For 17 point defects in crystals that contain zinc the calculated change in volume per atom and distance to the site's neighbours are given below. The calculations used SevenNet-0 and were run in SevenNet 0.13.0.

<table>
<tr><th>crystal</th><th>crystal structure</th><th>defect</th><th>change in volume (%)</th><th>mean distance to neighbours (Å)</th></tr>
<tr><td>ZrZn4As2P2</td><td>P4/mmm</td><td>12.5% Te</td><td>1.181</td><td>3.044</td></tr>
<tr><td>Zn3Te2Se</td><td>P3m1</td><td>16.7% Ga</td><td>1.903</td><td>2.735</td></tr>
<tr><td>Mg3Zn3TeSe5</td><td>P31m</td><td>20% Sb</td><td>4.494</td><td>2.666</td></tr>
<tr><td>ZnIn4CdO8</td><td>F-43m</td><td>Cl-doped, cell of 28 atoms</td><td>3.885</td><td>2.629</td></tr>
<tr><td>ZnSe</td><td>wurtzite</td><td>Ag-doped, cell of 36 atoms</td><td>0.869</td><td>2.621</td></tr>
<tr><td>Mg2ZnSe2S</td><td>Cmc2_1</td><td>Cd-doped, cell of 48 atoms</td><td>1.013</td><td>2.608</td></tr>
<tr><td>Sr2ZnP2</td><td>Ibam</td><td>Si-doped, cell of 30 atoms</td><td>0.849</td><td>2.517</td></tr>
<tr><td>CdZnS2</td><td>P3m1</td><td>Ag-doped, cell of 36 atoms</td><td>-0.501</td><td>2.517</td></tr>
<tr><td>HgZnTe2</td><td>P3m1</td><td>5.56% P</td><td>-1.958</td><td>2.433</td></tr>
<tr><td>ZnSnP2</td><td>I-42d</td><td>Se-doped, cell of 40 atoms</td><td>-1.156</td><td>2.425</td></tr>
<tr><td>VZn2BAs4</td><td>I-4</td><td>Si-doped, cell of 32 atoms</td><td>2.703</td><td>2.388</td></tr>
<tr><td>Zn2SeS</td><td>P3m1</td><td>8.33% P</td><td>0.108</td><td>2.333</td></tr>
<tr><td>Mg2ZnO3</td><td>P-3m1</td><td>Ag-doped, cell of 24 atoms</td><td>2.199</td><td>2.287</td></tr>
<tr><td>ZnGa2O4</td><td>spinel</td><td>Sb-doped, cell of 28 atoms</td><td>4.761</td><td>2.150</td></tr>
<tr><td>Mg3ZnO4</td><td>Pmm2</td><td>N-doped, cell of 32 atoms</td><td>0.933</td><td>2.066</td></tr>
<tr><td>CaZn2O3</td><td>P3m1</td><td>Ga-doped, cell of 24 atoms</td><td>1.025</td><td>1.931</td></tr>
<tr><td>Mg3Zn2CdO6</td><td>P3m1</td><td>Al-doped, cell of 36 atoms</td><td>-0.273</td><td>1.829</td></tr>
</table>

Sorting by distance to the site's neighbours does not bring the changes in volume per atom into any recognisable order.